The table below gives density of states near the Fermi level, Young's modulus, lattice parameter a and longitudinal speed of sound for 17 crystals of the Cu3Au type, calculated with PBE using VASP.

| crystal | DOS within 0.2 eV of the Fermi level (states/eV per atom) | Young's modulus (GPa) | a (Å) | longitudinal speed of sound (km/s) |
|---|---|---|---|---|
| PrTl3 | 1.47 | 56.96 | 4.8577 | 2.550 |
| La3Sn | 1.35 | 60.36 | 5.0450 | 3.294 |
| FeCu3 | 1.48 | 74.85 | 3.6490 | 4.543 |
| MnPd3 | 0.96 | 155.77 | 3.9213 | 4.698 |
| NiPd3 | 1.81 | 152.58 | 3.8561 | 4.729 |
| MnCu3 | 0.69 | 126.79 | 3.7057 | 4.820 |
| Al3Ag | 0.35 | 54.11 | 4.0774 | 4.834 |
| FePd3 | 0.90 | 178.74 | 3.8882 | 4.944 |
| NiCu3 | 0.54 | 137.15 | 3.5985 | 4.986 |
| Rh3Ge | 1.23 | 163.92 | 3.8452 | 5.165 |
| Zn3Mo | 0.26 | 190.67 | 3.8683 | 5.321 |
| Co3Pd | 1.14 | 243.54 | 3.6452 | 5.707 |
| Fe3Ge | 0.74 | 184.28 | 3.6373 | 5.727 |
| Co3Ru | 1.58 | 301.10 | 3.5756 | 6.048 |
| TiRh3 | 0.92 | 321.14 | 3.8475 | 6.206 |
| Al3Ni | 0.47 | 96.95 | 3.8448 | 6.248 |
| Co3Mo | 0.77 | 359.47 | 3.5868 | 6.733 |

The highest Young's modulus here is that of Co3Mo, 359.47 GPa, and the lowest is that of Al3Ag, 54.11 GPa. Across the table, a higher Young's modulus tends to go with a higher longitudinal speed of sound. FePd3 and Al3Ni are an example where the tendency fails: the Young's modulus of FePd3 is higher (178.74 GPa against 96.95 GPa), and still its longitudinal speed of sound, 4.944 km/s, is lower than the 6.248 km/s found for Al3Ni. If you separate the 3 crystals that contain cobalt from the others, their mean Young's modulus is 301.37 GPa, against 139.59 GPa for the remainder.